### Calculated elastic constant C11, Young's modulus and basal-plane phonon-limited resistivity at 300 K of crystals of space group I4/mmm

For 11 crystals of space group I4/mmm, the elastic constant C11, Young's modulus and basal-plane phonon-limited resistivity at 300 K have been calculated with PBEsol, using the unnamed plane-wave code. The results are collected in the table below.

```
crystal   C11 (GPa)  Young's modulus (GPa)  basal-plane phonon-limited resistivity at 300 K (μΩ cm)
Ti2GaCu      185.29                    116                                                    19.49
InNi3        233.21                    156                                                    10.81
TaGa3        247.55                    217                                                    26.82
Ta2CuRh      255.72                    158                                                    21.58
V2Ga         255.91                    235                                                    20.64
Nb2Ru        299.78                    167                                                    33.65
Ti3Ru2       397.34                    264                                                     8.00
TiMo2        412.83                    246                                                     6.81
TaNb2W5      449.52                    296                                                     3.74
HfTi2CN2     499.28                    474                                                    31.71
HfTa2C3      587.46                    542                                                    20.12
```

The highest basal-plane phonon-limited resistivity at 300 K in the table belongs to Nb2Ru (33.65 μΩ cm), the lowest to TaNb2W5 (3.74 μΩ cm). A comparison of basal-plane phonon-limited resistivity at 300 K and Young's modulus across the table reveals no clear trend.